Computed formation energy, mean nearest-neighbour distance and density for crystals that contain tungsten

For 15 crystals that contain tungsten, the formation energy, mean nearest-neighbour distance and density were calculated with PBEsol using VASP 6.6.1, and the results are given in the table. It should be kept in mind that the mean atomic mass follows from the formula and is not a calculated result.

| crystal | structure | formation energy (eV/atom) | mean nearest-neighbour distance (Å) | density (g/cm³) | mean atomic mass (u) |
|---|---|---|---|---|---|
| Re3W | P-6m2 | 0.14 | 2.7252 | 20.661 | 185.62 |
| Pd5Pt3W4 | C2 | -0.23 | 2.7048 | 17.393 | 154.39 |
| W3P | I-42m | -0.19 | 2.4573 | 16.757 | 145.62 |
| TaW2Mo | C2/c | -0.08 | 2.7445 | 16.706 | 161.15 |
| WPb2 | P6_222 | 1.03 | 2.9580 | 15.293 | 199.41 |
| TiW3C2N2 | P3m1 | -0.62 | 2.1572 | 13.375 | 81.43 |
| Zr3W2N5 | P-6m2 | -1.18 | 2.2020 | 10.585 | 71.14 |
| VWSi | P-62m | -0.31 | 2.4946 | 10.486 | 87.62 |
| TaWSi4 | P4/nmm | -0.48 | 2.6248 | 9.519 | 79.52 |
| WMoSi2Ge2 | Aem2 | -0.30 | 2.6199 | 9.443 | 80.20 |
| TiAlWC | P6_3mc | -0.52 | 2.2630 | 8.535 | 67.67 |
| CrW3O12 | P4/mmm | -1.93 | 1.8647 | 6.198 | 49.72 |
| WPO5 | Pnma | -2.22 | 1.6244 | 4.933 | 42.12 |
| WS2O | P6/mmm | -0.77 | 2.1173 | 4.848 | 65.99 |
| WS3 | P4/ncc | -0.33 | 2.1959 | 4.830 | 70.00 |

Values of the mean nearest-neighbour distance range from 1.6244 Å for WPO5 to 2.9580 Å for WPb2. A broad positive relation between mean nearest-neighbour distance and formation energy is seen: the crystals with a larger mean nearest-neighbour distance mostly show a higher formation energy. The tendency does not hold for TaWSi4 and W3P. With a mean nearest-neighbour distance of 2.6248 Å, TaWSi4 exceeds W3P (2.4573 Å), but its formation energy, -0.48 eV/atom, is lower than that of W3P, -0.19 eV/atom. Zr3W2N5 and TiW3C2N2 likewise run counter to the trend, since for Zr3W2N5 a larger mean nearest-neighbour distance (2.2020 Å versus 2.1572 Å) is accompanied by a lower formation energy (-1.18 eV/atom versus -0.62 eV/atom).

Whether all of these crystals can be made is not shown by calculations of this kind, and several exist only on paper.